A table of crystals that contain aluminium with their volume per atom and density

Calculations with PET-OMat-S in UPET supply the volume per atom and density of 8 crystals that contain aluminium, and these values make up the table below. The mean atomic mass requires no calculation of the kind described above, since it is fixed by the formula.

```
crystal,structure,mean atomic mass (u),volume per atom (Å³),density (g/cm³)
NbAlO4,P-42_1m,31,11.120,4.577
TiAlBi2O6,Fm-3m,59,11.710,8.350
Al3Ni,Pmmm,35,14.078,4.118
Al2Ni3Ag3,Pmm2,69,14.147,8.123
AlAsO4,I-4,28,17.040,2.695
AlGa5P6,R3,47,20.901,3.717
Al3GaAs2P2,Pm,45,22.167,3.394
AlSbAsP,P3m1,64,28.392,3.723
```

Among these crystals, AlSbAsP has the largest volume per atom and NbAlO4 the smallest. A general tendency may be observed here: the larger the volume per atom, the lower, as a rule, the density. Consider, as a counterexample, AlSbAsP and AlAsO4. The volume per atom is 28.392 Å³ for AlSbAsP and 17.040 Å³ for AlAsO4, whereas the density is 3.723 g/cm³ and 2.695 g/cm³, so the density of AlSbAsP is higher despite its larger volume per atom. One might expect AlSbAsP, with its larger volume per atom, to be the less dense of the two. It is not, because its atoms are heavier on average: 64 u as against 28 u for AlAsO4. As density equals mean atomic mass divided by volume per atom, this is the whole explanation. If we separate the 3 crystals that contain phosphorus from the rest, we find a mean volume per atom of 23.820 Å³ for them and of 13.619 Å³ for the others.